**Minimum direct gap and effective electron mass of crystals that contain tin**

For 9 crystals that contain tin, the minimum direct gap and effective electron mass given here were calculated with WC, using SIESTA 5.4.2. The structural parameters on which these values rest were obtained in an earlier relaxation with PBEsol.

```
crystal            structure  minimum direct gap (eV)  electron mass (mₑ)
Si2GeSn3N8              Imm2                     0.85               0.178
BaSnO3      cubic perovskite                     1.03               0.135
CaSn2PbO6               Pmm2                     1.90               0.241
TiGe2SnO6               P4mm                     2.47               0.482
Ca2TiSnO6             P4/mmm                     2.48               0.624
Si3Ge2SnN8                C2                     2.48               0.318
ZrSnPb2O6               I4mm                     2.57               0.319
SrHf2SnO6               Pmm2                     3.00               0.698
BaGe3SnO9              P-6c2                     3.00               0.394
```

- Taken as a whole, the data suggest that a larger effective electron mass is usually accompanied by a larger minimum direct gap.
- One departure from this pattern concerns TiGe2SnO6 and ZrSnPb2O6. The effective electron mass of TiGe2SnO6 is larger (0.482 mₑ against 0.319 mₑ), while its minimum direct gap is smaller (2.47 eV against 2.57 eV).
- The largest effective electron mass in the table belongs to SrHf2SnO6 (0.698 mₑ), the smallest to BaSnO3 (0.135 mₑ).